The following table reports calculated defect formation energy, maximum shift of a host atom and maximum gap near the Fermi level for 11 silicon vacancies. The calculations were made with PBE, and GPAW was used throughout.

<table>
<tr><th>crystal</th><th>crystal structure</th><th>defect</th><th>defect formation energy (eV)</th><th>max. shift of a host atom (Å)</th><th>max. gap near the Fermi level (eV)</th></tr>
<tr><td>SiGe2</td><td>I-4m2</td><td>Si vacancy, cell of 29 atoms</td><td>2.579</td><td>0.32</td><td>0.21</td></tr>
<tr><td>Si3Ge</td><td>R3m</td><td>Si vacancy (next to 3 Ge and 1 Si), cell of 27 atoms</td><td>2.834</td><td>0.32</td><td>0.38</td></tr>
<tr><td>Si13Ge3</td><td>R3m</td><td>Si vacancy (site 3 of 5), cell of 31 atoms</td><td>2.841</td><td>0.88</td><td>0.32</td></tr>
<tr><td>Si3Ge3N8</td><td>P-6</td><td>Si vacancy, cell of 27 atoms</td><td>11.120</td><td>0.24</td><td>2.04</td></tr>
<tr><td>SiC</td><td>zinc blende</td><td>Si vacancy, cell of 31 atoms</td><td>7.157</td><td>0.17</td><td>0.45</td></tr>
<tr><td>YTaSi2O8</td><td>I-4m2</td><td>Si vacancy (site 2 of 2), cell of 35 atoms</td><td>13.509</td><td>0.16</td><td>2.84</td></tr>
<tr><td>SiC7</td><td>P-42m</td><td>Si vacancy, +0.8% biaxial strain in the (001) plane, cell of 31 atoms</td><td>7.832</td><td>0.06</td><td>0.68</td></tr>
<tr><td>ZrHfSi2O8</td><td>I-4m2</td><td>Si vacancy (site 2 of 2), cell of 35 atoms</td><td>14.590</td><td>0.11</td><td>3.74</td></tr>
<tr><td>Si5Ge</td><td>P3m1</td><td>Si vacancy (site 3 of 10), cell of 47 atoms</td><td>2.820</td><td>0.67</td><td>0.25</td></tr>
<tr><td>Si4GeC5</td><td>R3m</td><td>Si vacancy (site 3 of 4), cell of 39 atoms</td><td>6.976</td><td>0.32</td><td>0.65</td></tr>
<tr><td>Si5SnC6</td><td>P3m1</td><td>Si vacancy (site 3 of 5), cell of 35 atoms</td><td>7.196</td><td>0.28</td><td>0.76</td></tr>
</table>

A tendency is apparent: the maximum shift of a host atom is mostly smaller in those crystals where the defect formation energy is higher. An exception is found in the Si vacancy in Si13Ge3 and the Si vacancy in SiGe2. The defect formation energy of the Si vacancy in Si13Ge3 is higher (2.841 eV against 2.579 eV), but its maximum shift of a host atom, at 0.88 Å, is larger than that of the Si vacancy in SiGe2, at 0.32 Å. Defect energies are stated for neutral defects, with atoms exchanged with the pure elements.